For 13 crystals of space group C2 that contain chlorine, density and lattice parameter c were computed with VASP at the PBE+D3(BJ) level and are collected below.

```
crystal     density (g/cm³)   c (Å)
NiIrCl6               4.458  5.9333
NiOsCl6               4.339  5.9877
TiBr3Cl               3.815  6.1457
TaNbCl8               3.784  8.1966
Zn2GeP2Cl2            3.586  5.3508
NiRuCl6               3.562  5.9643
TiRhCl6               3.429  6.1089
TiBr2Cl2              3.421  6.0949
LuYCl6                3.397  6.3454
SiPbCl6               3.317  6.0887
SiGeAs2Cl2            3.038  5.1616
TiCdCl6               3.032  6.1790
AlGaCl6               2.815  6.1850
```

Among all entries, NiIrCl6 has the highest density at 4.458 g/cm³, while AlGaCl6 has the lowest at 2.815 g/cm³. In this set, lattice parameter c and density appear unrelated. Despite similar lattice parameters c, 5.9877 Å for NiOsCl6 and 6.0949 Å for TiBr2Cl2, their densities differ clearly: 4.339 g/cm³ against 3.421 g/cm³.